Calculations with PET-OMAD-S in UPET gave the c-axis lattice thermal conductivity at 300 K and mean nearest-neighbour distance of 8 crystals of space group I-4m2, which are listed in the table.

| crystal | c-axis lattice thermal conductivity at 300 K (W/(m K)) | mean nearest-neighbour distance (Å) |
|---|---|---|
| Zn2HgTe2Se | 0.83 | 2.589 |
| Mg2Zn2CdTe5 | 3.86 | 2.704 |
| In2CuAsS2 | 4.49 | 2.427 |
| In2CuAsSe2 | 5.50 | 2.510 |
| AlGa2SbP2 | 11.77 | 2.424 |
| Al2InN3 | 47.53 | 1.948 |
| AlIn2N3 | 48.72 | 2.038 |
| AlB2AsP2 | 65.66 | 2.078 |

The mean nearest-neighbour distance ranged from 1.948 Å for Al2InN3 to 2.704 Å for Mg2Zn2CdTe5. A larger mean nearest-neighbour distance tended to go with a lower c-axis lattice thermal conductivity at 300 K in this table. An example that did not follow was AlB2AsP2 against Al2InN3. The mean nearest-neighbour distance was 2.078 Å for AlB2AsP2 and 1.948 Å for Al2InN3, yet the c-axis lattice thermal conductivity at 300 K of AlB2AsP2 (65.66 W/(m K)) was higher than that of Al2InN3 (47.53 W/(m K)).